This table brings together the mean nearest-neighbour distances of 9 crystals of space group P2_1. The numbers come from calculations with PET-OMat-S in UPET 0.3.1. The mean atomic mass listed for each crystal is fixed by its formula and is not an outcome of the calculations.

```
crystal     mean nearest-neighbour distance (Å)  mean atomic mass (u)
Pd4Ge2SnPb                                2.607                112.11
NiRuGe2                                   2.450                 76.26
SiGeN2O                                   1.707                 28.95
Al2CoCu                                   2.417                 44.11
HfNbNO3                                   2.033                 55.57
CoPtSiGe                                  2.409                 88.68
HfNbO4                                    2.082                 55.90
NiPdSiGe                                  2.407                 66.46
ZrTiO4                                    1.993                 33.85
```

At the top of the range, the mean nearest-neighbour distance of Pd4Ge2SnPb is largest, at 2.607 Å. At the bottom sits SiGeN2O, with 1.707 Å. There is a general tendency for a higher mean atomic mass to come with a larger mean nearest-neighbour distance, with some exceptions. Compare Al2CoCu with HfNbO4: the mean nearest-neighbour distance is larger for Al2CoCu (2.417 Å against 2.082 Å), while the mean atomic mass is lower (44.11 u against 55.90 u). Take Al2CoCu and CoPtSiGe. Their mean nearest-neighbour distance is almost the same, 2.417 Å and 2.409 Å, but the mean atomic mass comes out clearly different, 44.11 u and 88.68 u.

Calculations like these don't tell us whether all of these crystals can actually be made, and some of them exist only on paper.